**The effective electron mass and band gap of crystals of three elements**

The table below lists the effective electron mass and band gap of 9 crystals of three elements. I calculated all values with r2SCAN in GPAW.

```
crystal   structure  electron mass (mₑ)  band gap (eV)
CaGeN2         R-3m                 0.3           1.23
BPO4            I-4                 0.6           8.24
BaCu2S2      I4/mmm                 0.3           0.71
TiSi3O8          P3                 4.7           4.81
Mg3ZnS4        C2/m                 0.4           2.27
Ti3Cd2O8       R-3m                 0.6           2.28
Cs3AgO     P6_3/mmc                 0.7           1.69
Ga2HgS4        Ama2                 0.2           1.06
Ga2CdS4        Ama2                 0.2           1.41
```

If I separate the 4 crystals that contain oxygen from the others, their mean effective electron mass comes to 1.6 mₑ, compared with 0.3 mₑ. The effective electron mass and the band gap largely move in step: the larger the one, the larger the other, as a rule. The tendency does not hold for BaCu2S2 compared with Ga2CdS4. Although the effective electron mass of BaCu2S2 is larger (0.3 mₑ against 0.2 mₑ), its band gap, 0.71 eV, is smaller than the 1.41 eV of Ga2CdS4.